Density of states near the Fermi level, Fermi velocity and Poisson's ratio of crystals of two elements

For this exercise we computed the density of states near the Fermi level, Fermi velocity and Poisson's ratio of 12 crystals of two elements with optB86b-vdW, using VASP, and collected the results in the following table.

```
crystal               DOS within 0.2 eV of the Fermi level (states/eV per atom)  mean Fermi velocity (×10⁵ m/s)  Poisson's ratio
LiAl (Fd-3m)                                                              0.170                            5.32           0.2130
TaC (rock salt)                                                           0.320                            9.50           0.2276
LiGa (Fd-3m)                                                              0.175                            5.36           0.2389
LiZn (Fd-3m)                                                              0.312                            9.97           0.2463
Al2Ni (antifluorite)                                                      0.433                            8.96           0.2998
ZrGe (rock salt)                                                          0.254                            4.62           0.3137
Rh2As (antifluorite)                                                      0.363                            7.74           0.3385
CaPd (CsCl type)                                                          0.378                            6.37           0.3390
FePt3 (Cu3Au type)                                                        1.188                            3.06           0.3449
TaC (zinc blende)                                                         0.360                            6.94           0.3449
Rh2Sb (antifluorite)                                                      0.426                            6.92           0.3602
CuPd (CsCl type)                                                          0.669                            3.77           0.3661
```

Crystals with a higher density of states near the Fermi level tend to have a higher Poisson's ratio as well. Not every pair follows the trend. Compare Al2Ni and TaC (zinc blende): the density of states near the Fermi level is 0.433 states/eV per atom for Al2Ni and 0.360 states/eV per atom for TaC (zinc blende), while the Poisson's ratio is 0.2998 and 0.3449, so here the Poisson's ratio is lower for the crystal whose density of states near the Fermi level is higher. Compare also TaC (rock salt) with ZrGe. Although TaC (rock salt) has the higher density of states near the Fermi level, 0.320 states/eV per atom as opposed to 0.254 states/eV per atom, the Poisson's ratio of TaC (rock salt) is lower: 0.2276 against 0.3137 for ZrGe.